Here we collect 10 films with (001) faces. For each, the electron affinity, ionisation energy and minimum direct gap were calculated with PBEsol, using GPAW. The crystal structures used here had been relaxed beforehand with r2SCAN.

```
crystal      crystal structure    film  electron affinity (eV)  ionisation energy (eV)  minimum direct gap (eV)
AlSiP3(001)               Pnma   6.1 Å                   3.856                    5.05                      1.4
InCl(001)                 Cmcm   6.7 Å                   3.151                    5.14                      2.1
AgCl(001)            rock salt  11.1 Å                   4.635                    5.59                      2.1
MgSiO3(001)               C2/c   9.8 Å                   3.138                    6.15                      3.2
HfSnO4(001)             P2_1/m  13.6 Å                   4.713                    6.80                      2.1
AgReO4(001)             I4_1/a   8.5 Å                   5.303                    7.11                      2.0
HfO2(001)                 Pbca  10.1 Å                   4.049                    7.29                      3.3
GeO2(001)             P4_12_12  10.8 Å                   5.468                    7.73                      2.3
NaReO4(001)             I4_1/a   8.7 Å                   4.551                    8.08                      3.5
NaBiF6(001)              Fm-3m   4.3 Å                   6.219                    9.39                      3.2
```

The electron affinity ranges from 3.138 eV for MgSiO3(001) up to 6.219 eV for NaBiF6(001). Crystals with a larger electron affinity mostly have a higher ionisation energy as well, although this is a tendency rather than a strict rule. An exception appears with AgReO4(001) and NaReO4(001). The ionisation energy of AgReO4(001) is lower (7.11 eV, against 8.08 eV for NaReO4(001)), even though AgReO4(001) has the larger electron affinity (5.303 eV, against 4.551 eV).